Calculated formation energy, density and mean nearest-neighbour distance of 9 crystals that contain boron (SevenNet-0, SevenNet). The mean atomic mass is not calculated but follows from the formula.

| crystal | formation energy (eV/atom) | density (g/cm³) | mean atomic mass (u) | mean nearest-neighbour distance (Å) |
|---|---|---|---|---|
| Al2GaBP3N (Amm2) | -0.4500 | 3.150 | 30 | 1.9741 |
| MgZnB4C4 (P2/m) | -0.0802 | 3.203 | 18 | 1.7275 |
| AlB2AsP2 (I-4m2) | -0.2184 | 3.406 | 31 | 2.0827 |
| CsBSe3 (P2_1/c) | -0.6029 | 4.046 | 76 | 2.4011 |
| LaB2C2 (P4/mbm) | -0.5173 | 5.284 | 37 | 1.7999 |
| MnFeB2 (Pmc2_1) | -0.4390 | 6.715 | 33 | 1.9624 |
| MnFe2NiB4 (Pm) | -0.3803 | 6.921 | 34 | 1.9548 |
| MgHfB4 (Pmmm) | -0.5975 | 6.923 | 41 | 2.0234 |
| Hf3Co2RuB3 (Amm2) | -0.7034 | 11.849 | 87 | 2.3434 |

In most cases a crystal with a higher formation energy has a lower mean atomic mass. The trend does not hold for MnFe2NiB4 and Al2GaBP3N. MnFe2NiB4 has the higher formation energy, -0.3803 eV/atom against -0.4500 eV/atom, but its mean atomic mass is higher, 34 u against 30 u.